## Calculated lattice parameter b and transverse speed of sound of crystals of space group P1 that contain tellurium

Here we give the lattice parameter b and transverse speed of sound of 12 crystals of space group P1 that contain tellurium. The values come from PET-MAD-S 1.6 calculations in UPET.

| crystal | b (Å) | transverse speed of sound (km/s) |
|---|---|---|
| Al2CuAgTe4 | 7.543 | 1.814 |
| Zn2Cd3HgTe6 | 7.829 | 1.647 |
| ZnAg2GeTe2Se2 | 6.208 | 1.624 |
| Ga2In6Te6SeS | 8.558 | 1.631 |
| ZnCu2GeTeSe3 | 5.733 | 2.140 |
| Li2ZnGeTe2Se2 | 6.131 | 1.841 |
| Cd12TeSeS10 | 8.444 | 1.769 |
| ZnAu2GeTe2Se2 | 6.587 | 1.219 |
| ZnCdHgTe3 | 7.832 | 1.598 |
| Zn3Cd3Te4SeS | 8.645 | 1.837 |
| Zn2CdHg3Te6 | 7.828 | 1.554 |
| CdHg4Te4Se | 7.947 | 1.292 |

The lattice parameter b is largest for Zn3Cd3Te4SeS (8.645 Å) and smallest for ZnCu2GeTeSe3 (5.733 Å). Knowing the transverse speed of sound of a crystal here does not tell us much about its lattice parameter b.